## Crystals that contain chlorine: volume per atom, maximum zone-centre phonon frequency without LO shift and minimum optical phonon frequency

For this exercise, 20 crystals that contain chlorine were calculated with PET-MAD-S 1.6 in UPET, and the table gives their volume per atom, maximum zone-centre phonon frequency without LO shift and minimum optical phonon frequency. Unlike the other columns, the mean atomic mass comes straight from the formula and not from the calculations.

| crystal | volume per atom (Å³) | max. phonon at Γ, no LO shift (cm⁻¹) | min. optical phonon at Γ (cm⁻¹) | mean atomic mass (u) |
|---|---|---|---|---|
| MgZnCl4 (I4_1/amd) | 20.6 | 277 | -199.66 | 38.6 |
| Zn3As2S2Cl8 (C2/m) | 27.9 | 399 | -116.86 | 46.2 |
| Ca2SnPCl3 (P4/mmm) | 26.7 | 262 | -83.10 | 48.0 |
| SnPbCl2F2 (P4mm) | 20.0 | 287 | -81.07 | 72.5 |
| Cs4SnPCl3 (P-6m2) | 46.6 | 382 | -67.50 | 87.5 |
| KPbIBrCl (Pmmm) | 42.1 | 145 | -66.03 | 97.7 |
| K4TaInCl12 (R-3m) | 28.9 | 373 | -56.15 | 48.8 |
| Mg2MoN2Cl (P-6m2) | 12.9 | 630 | -52.75 | 34.7 |
| Cu2BrCl (Amm2) | 17.8 | 202 | -35.88 | 60.6 |
| Cs3RbCl4 (Im-3m) | 34.5 | 128 | -27.52 | 78.2 |
| InCuAsCl (I2_12_12_1) | 24.4 | 263 | 30.96 | 72.2 |
| CsLi2Cl3 (Cmcm) | 27.0 | 501 | 31.08 | 42.2 |
| Cu4BN2Cl (P4/mmm) | 12.0 | 1444 | 32.54 | 41.1 |
| Cs2NaCl3 (P-3m1) | 34.4 | 183 | 44.17 | 65.9 |
| CaSbCl (Fmmm) | 27.3 | 258 | 51.01 | 65.8 |
| Cs2ClF (R-3m) | 33.9 | 180 | 51.30 | 80.1 |
| CsKICl (R3m) | 43.0 | 129 | 55.78 | 83.6 |
| CsRbPtCl6 (F-43m) | 29.3 | 333 | 61.52 | 69.6 |
| Ca2BiCl (P3m1) | 35.0 | 233 | 64.90 | 81.1 |
| Mg2PCl (P-6m2) | 22.8 | 348 | 78.85 | 28.8 |

Looking down the volume per atom column, the largest value belongs to Cs4SnPCl3 (46.6 Å³) and the smallest to Cu4BN2Cl (12.0 Å³). If we order the crystals by volume per atom, the mean atomic mass mostly increases along the list as well. A case that runs against it is Zn3As2S2Cl8, whose volume per atom of 27.9 Å³ exceeds the 20.0 Å³ of SnPbCl2F2, while its mean atomic mass of 46.2 u is lower than the value for SnPbCl2F2, 72.5 u. Another exception is found when we compare K4TaInCl12 with InCuAsCl. The volume per atom of K4TaInCl12 is larger, 28.9 Å³ against 24.4 Å³, but its mean atomic mass is lower: 48.8 u for K4TaInCl12 and 72.2 u for InCuAsCl. Averaged over the 3 crystals that contain copper, the volume per atom is 18.1 Å³, against 30.2 Å³ for the remaining crystals. In the table of phonon frequencies, a negative entry stands for an imaginary frequency. An imaginary frequency tells us that the structure is not stable in this form.